## Table of maximum shift of a host atom and gap between filled and empty levels for tellurium vacancies in crystals that contain sulfur

The table lists 11 tellurium vacancies in crystals that contain sulfur with their maximum shift of a host atom and gap between filled and empty levels. All values were calculated with rVV10 in the unnamed code.

| crystal | crystal structure | defect | max. shift of a host atom (Å) | gap between filled and empty levels (eV) |
|---|---|---|---|---|
| Ge4TeSe2S | Pm | Te vacancy, cell of 31 atoms | 0.61 | 0.446 |
| Ge4Te2SeS | Pm | Te vacancy (site 1 of 2), cell of 31 atoms | 0.62 | 0.408 |
| GeSb2Te2S2 | R3m | Te vacancy (3-fold site), cell of 27 atoms | 0.38 | 0.342 |
| W2Mo2Te5Se2S | Cm | Te vacancy (site 5 of 5), cell of 23 atoms | 0.18 | 0.301 |
| Bi2Sb2Te5S | Cm | Te vacancy (site 1 of 5), cell of 29 atoms | 0.24 | 0.234 |
| W4Te5S3 | P3m1 | Te vacancy (site 3 of 5), cell of 47 atoms | 0.25 | 0.205 |
| WMo3Te7S | Cm | Te vacancy (site 1 of 7), cell of 23 atoms | 0.17 | 0.197 |
| Mo2Te3S | P3m1 | Te vacancy (site 1 of 3), cell of 23 atoms | 0.14 | 0.111 |
| Mo4Te5S3 | Cm | Te vacancy (site 2 of 5), cell of 23 atoms | 0.09 | 0.000 |
| WMoTe3S | P3m1 | Te vacancy (site 3 of 3), cell of 23 atoms | 0.12 | 0.000 |
| Ge4SnTe4S | R3m | Te vacancy (site 2 of 4), cell of 29 atoms | 0.51 | 0.000 |

The largest maximum shift of a host atom in the table belongs to the Te vacancy in Ge4Te2SeS, at 0.62 Å. The smallest belongs to the Te vacancy in Mo4Te5S3, at 0.09 Å. The gap between filled and empty levels mostly rises with the maximum shift of a host atom. Crystals with a larger maximum shift of a host atom usually show a larger gap between filled and empty levels.

The Te vacancy in Ge4SnTe4S and the Te vacancy in W2Mo2Te5Se2S form an exception. The maximum shift of a host atom of the Te vacancy in Ge4SnTe4S is 0.51 Å, against 0.18 Å for the Te vacancy in W2Mo2Te5Se2S. The gap between filled and empty levels of the Te vacancy in Ge4SnTe4S is 0.000 eV, which is smaller than the 0.301 eV of the Te vacancy in W2Mo2Te5Se2S. A mean maximum shift of a host atom of 0.53 Å holds for the 4 crystals that contain germanium. The remaining crystals give a mean of 0.17 Å.